For 9 crystals of the CsCl type I calculated the density and lattice parameter a with r2SCAN+D3(BJ), running the calculations in VASP 6.6.1. The results are in the table that follows. Unlike the other columns, the mean atomic mass follows from the formula alone.

```
crystal  mean atomic mass (u)  density (g/cm³)  a (Å)
GdCd                    134.8              8.6  3.729
ZnAu                    131.2             14.2  3.127
PbS                     119.6              8.4  3.616
InSe                     96.9              7.1  3.570
PdGe                     89.5              9.7  3.126
MnAs                     64.9              6.6  3.195
CuO                      39.8              7.6  2.587
TiAl                     37.4              4.0  3.156
TiO                      31.9              5.9  2.615
```

Of all the crystals here, GdCd has the largest lattice parameter a (3.729 Å), while CuO has the smallest (2.587 Å). As a tendency, the lattice parameter a and the mean atomic mass rise together in this table. The tendency does not hold for InSe and ZnAu. The lattice parameter a of InSe is 3.570 Å and that of ZnAu is 3.127 Å, but the mean atomic mass of InSe, 96.9 u, is lower than the 131.2 u of ZnAu. ZnAu and PdGe have nearly the same lattice parameter a, 3.127 Å and 3.126 Å, but clearly different mean atomic masses: 131.2 u and 89.5 u.